Computed defect formation energy, outward shift of the neighbours and maximum shift of a host atom for a set of point defects in crystals that contain yttrium

The 9 point defects in crystals that contain yttrium considered here were each calculated with SevenNet-l3i5+D3(BJ), using SevenNet 0.13.0, and their defect formation energy, outward shift of the neighbours and maximum shift of a host atom are collected in the table.

```
crystal    crystal structure                                             defect  defect formation energy (eV)  mean outward shift of neighbours (Å)  max. shift of a host atom (Å)
Y2Si2O7                 C2/m                        Y vacancy, cell of 32 atoms                          14.8                                 0.286                           0.50
Y2O3                    Ia-3          Y vacancy (site 1 of 2), cell of 39 atoms                          14.1                                 0.244                           0.31
YNbGe2O8                 I-4         Ge vacancy (site 1 of 2), cell of 23 atoms                          10.2                                 0.101                           0.20
YSc3InN5                Imm2         Sc vacancy (site 2 of 3), cell of 29 atoms                           8.1                                 0.167                           0.19
YScInN3                 Pmmm                       Sc vacancy, cell of 23 atoms                           7.7                                 0.212                           0.25
La2LuY3O9               P3m1          O vacancy (site 6 of 9), cell of 44 atoms                           6.7                                 0.008                           0.17
YSc4InN6                  C2  In-on-Sc antisite (site 1 of 4), cell of 36 atoms                           4.4                                 0.045                           0.06
NaLiY2Se4               C2/m                       Li vacancy, cell of 31 atoms                           2.4                                 0.042                           0.05
LaYAl2O6                 R32                 Y-on-La antisite, cell of 40 atoms                           0.2                                −0.095                           0.09
```

In the majority of cases, the crystals of higher defect formation energy are also those of larger maximum shift of a host atom. One departure from the trend concerns the Ge vacancy in YNbGe2O8 and the Sc vacancy in YScInN3. With 10.2 eV against 7.7 eV, the Ge vacancy in YNbGe2O8 has the higher defect formation energy, but its maximum shift of a host atom (0.20 Å) is smaller than that of the Sc vacancy in YScInN3 (0.25 Å). The largest maximum shift of a host atom in the table belongs to the Y vacancy in Y2Si2O7, with 0.50 Å. At the other end of the range lies the Li vacancy in NaLiY2Se4, with 0.05 Å. Only neutral defects are considered, and the energies refer to exchange of atoms with the pure elements.